### Calculated minimum optical phonon frequency, maximum zone-centre phonon frequency without LO shift and mean nearest-neighbour distance of crystals of space group R3m

For 18 crystals of space group R3m, the minimum optical phonon frequency, maximum zone-centre phonon frequency without LO shift and mean nearest-neighbour distance were calculated with UPET 0.3.1 at the PET-OMAD-S level. The results are given in the table.

| crystal | min. optical phonon at Γ (cm⁻¹) | max. phonon at Γ, no LO shift (cm⁻¹) | mean nearest-neighbour distance (Å) |
|---|---|---|---|
| GaAuNCl | -83.76 | 615.1 | 2.3158 |
| Ge2SnC2 | -37.48 | 1053.2 | 2.1050 |
| CdHgSeS | 24.26 | 255.7 | 2.5558 |
| In5As3N2 | 27.42 | 494.2 | 2.3559 |
| AlInBi2 | 29.57 | 266.4 | 2.7918 |
| ZnIn4As4S | 30.15 | 298.0 | 2.5477 |
| SnPb4TeSe4 | 31.61 | 150.4 | 3.0450 |
| Al7SbAs5P | 35.97 | 432.1 | 2.4519 |
| Ga4InAs2P3 | 40.42 | 364.6 | 2.3895 |
| GaInAs2 | 43.60 | 240.4 | 2.5018 |
| Al5SbAsP3 | 46.38 | 444.9 | 2.4088 |
| Al4SbAs3 | 47.09 | 361.7 | 2.4808 |
| Al2GaInP4 | 48.09 | 449.6 | 2.3803 |
| GeSn2C | 60.54 | 519.4 | 2.3157 |
| AgPtRu3 | 62.05 | 265.9 | 2.6355 |
| NbSnC2 | 87.42 | 630.8 | 2.1009 |
| TiNbN2 | 118.35 | 558.3 | 1.9793 |
| HfSiC2 | 129.02 | 770.6 | 1.9661 |

A higher maximum zone-centre phonon frequency without LO shift is, in most cases, accompanied by a smaller mean nearest-neighbour distance. A departure from this tendency is seen for AlInBi2 and GaInAs2. Although the maximum zone-centre phonon frequency without LO shift of AlInBi2 (266.4 cm⁻¹) is higher than that of GaInAs2 (240.4 cm⁻¹), its mean nearest-neighbour distance is larger, at 2.7918 Å against 2.5018 Å. The extremes of the mean nearest-neighbour distance are given by SnPb4TeSe4 with 3.0450 Å at the upper end and by HfSiC2 with 1.9661 Å at the lower end. Any negative frequency in the table is to be read as an imaginary frequency. It is taken to show that the structure, in this form, is not stable.